I ran PBEsol calculations in CP2K 2026.2 for 8 crystals that contain gallium, and the table below gives the band gaps that came out of them. The geometries come from an earlier relaxation with r2SCAN, not from these calculations. The mean atomic mass is listed only for reference, since it follows from the formula rather than from the calculations.

| crystal | structure | mean atomic mass (u) | band gap (eV) |
|---|---|---|---|
| AlGaIr2 | P4/mmm | 120.3 | 0.0 |
| Ga7Sb3P4 | R3m | 69.8 | 0.0 |
| Ga2SbN | P3m1 | 68.8 | 0.0 |
| Ga7Pd3 | Im-3m | 80.7 | 0.0 |
| Ga2BSbAs2 | P3m1 | 70.3 | 0.7 |
| Al2GaAs2P | P3m1 | 50.8 | 1.2 |
| GaP | zinc blende | 50.3 | 1.5 |
| Sr2TaGaO6 | I4/m | 52.2 | 4.1 |

The mean atomic mass tends to move opposite to the band gap, in the sense that crystals whose band gap is larger mostly have a lower mean atomic mass. Not every pair fits, though. Ga2BSbAs2 has a band gap of 0.7 eV and Ga2SbN one of 0.0 eV, so Ga2BSbAs2 is the one with the larger band gap, and still its mean atomic mass of 70.3 u is higher than the 68.8 u of Ga2SbN. Keep in mind that PBEsol usually gives band gaps smaller than those measured.